**Formation energy and minimum direct gap of crystals that contain sulfur**

The formation energy and minimum direct gap given below for 13 crystals that contain sulfur come from calculations with PBE in SIESTA 5.4.2.

```
crystal,structure,formation energy (eV/atom),minimum direct gap (eV)
MgCd4S5,R3m,-0.89,1.454
Pb2SeS,R-3m,-0.63,0.584
Lu2Se2S,P-6m2,-1.67,1.759
GaInS2,I222,-0.57,0.255
Na6LiCuS4,C2/m,-1.02,2.428
Ga4Te3S,Cmmm,-0.31,0.177
CdPb3S4,R-3m,-0.60,0.774
MgHgS2,P-4m2,-0.99,1.301
Zn6TeSeS4,P3m1,-0.74,0.277
CaTiSb2S6,R3,-1.01,0.897
Mg5Cd3S8,P3m1,-1.21,1.895
Na3SbS4,I-43m,-0.80,1.624
Mg4Te2SeS,R3m,-1.09,1.655
```

There is a general tendency for the formation energy to be lower where the minimum direct gap is larger. A counterexample is Na3SbS4, whose minimum direct gap (1.624 eV) is larger than that of CaTiSb2S6 (0.897 eV) but whose formation energy (-0.80 eV/atom) is higher than the value for CaTiSb2S6 (-1.01 eV/atom). Across the table, the formation energy ranges from -1.67 eV/atom for Lu2Se2S to -0.31 eV/atom for Ga4Te3S.

Calculations of this kind leave open whether every crystal here can be made, and some of them exist only on paper.